The table lists the maximum atomic spin moment, effective electron mass and formation energy of 7 crystals of space group R3. All values were calculated with PBEsol in GPAW 26.7.0.

| crystal | max. spin moment of an atom (μB) | electron mass (mₑ) | formation energy (eV/atom) |
|---|---|---|---|
| La2TiBiO6 | 0.24 | 4.70 | -2.75 |
| Sc2FeBiO6 | 3.91 | 3.45 | -2.35 |
| Ti2MnSnO6 | 4.23 | 2.30 | -2.32 |
| LaAlFe2O6 | 3.56 | 2.07 | -2.20 |
| TiNi2SnO6 | 1.55 | 1.68 | -1.65 |
| Fe2SnPbO6 | 3.66 | 1.02 | -1.30 |
| NaFeAs2O6 | 3.88 | 1.37 | -1.27 |

The largest maximum atomic spin moment here is 4.23 μB, for Ti2MnSnO6. The smallest is 0.24 μB, for La2TiBiO6. Knowing the formation energy of a crystal in this table says little about its maximum atomic spin moment. The 3 crystals that contain titanium have a mean maximum atomic spin moment of 2.01 μB. The others have a mean of 3.75 μB.